The table lists gap between filled and empty levels and maximum atomic spin moment for 10 point defects in crystals that contain silicon, calculated with PBE in SIESTA. Before this step, each structure was relaxed with r2SCAN.

| crystal | crystal structure | defect | gap between filled and empty levels (eV) | max. spin moment of an atom (μB) |
|---|---|---|---|---|
| Si3GeO8 | C2 | B-doped, cell of 48 atoms | 0.17 | 0.307 |
| Mg2SiGeN4 | I-4 | Mg vacancy (site 2 of 2), cell of 39 atoms | 0.00 | 0.346 |
| Si3N4 | I-43d | Al-doped, cell of 28 atoms | 0.00 | 0.088 |
| SiGeO4 | C2 | F interstitial, cell of 37 atoms | 0.75 | 0.525 |
| SiGe3O8 | P2 | In-doped, cell of 24 atoms | 0.00 | 0.218 |
| SiGe5N8 | I-4 | N vacancy (next to 3 Ge), cell of 27 atoms | 0.00 | 0.305 |
| Si2GeN4 | P1 | N vacancy (site 8 of 16), cell of 27 atoms | 0.52 | 0.300 |
| Si3Ge3N8 | Pm | Si vacancy (site 1 of 3), cell of 27 atoms | 0.10 | 0.608 |
| ScInSi2O7 | C2 | In interstitial, cell of 34 atoms | 0.22 | 0.200 |
| KAlSiO4 | P6_3 | 4.17% N | 0.00 | 0.777 |

In this set, maximum atomic spin moment does not follow gap between filled and empty levels in any clear way.